**Crystals that contain nitrogen: band gaps**

Using FLEUR MaX-R8.1 with LDA (VWN), the band gaps were calculated for 10 crystals that contain nitrogen, and the results are collected in the table below. For the relaxation of the crystal structures, PBEsol was used, a different method from the one behind these values. It should be said that the mean atomic mass is taken from the formula and not from the calculations. The band gaps from LDA (VWN) are usually below the measured band gaps.

| crystal | band gap (eV) | mean atomic mass (u) |
|---|---|---|
| Al2GaN3 (I-4m2) | 3.2 | 27.62 |
| Ga3AlN4 (P-43m) | 2.4 | 36.52 |
| YScGaInN4 (P2/m) | 0.2 | 46.80 |
| NaTaN2 (R-3m) | 1.2 | 57.99 |
| HfTiNbN3 (P3m1) | 0.0 | 60.21 |
| TaMo2N3 (P6_3/mmc) | 0.0 | 69.15 |
| Ba2HN (P-3m1) | 1.4 | 72.42 |
| HfMoCN (P4/mmm) | 0.0 | 75.11 |
| HfTaCN (R3m) | 0.0 | 96.36 |
| HfWCN (P4/mmm) | 0.0 | 97.09 |

In most cases, a crystal with a higher mean atomic mass has a smaller band gap. Ba2HN and YScGaInN4 go against this tendency. Ba2HN has the higher mean atomic mass of the two (72.42 u against 46.80 u), but its band gap (1.4 eV) is larger than that of YScGaInN4 (0.2 eV).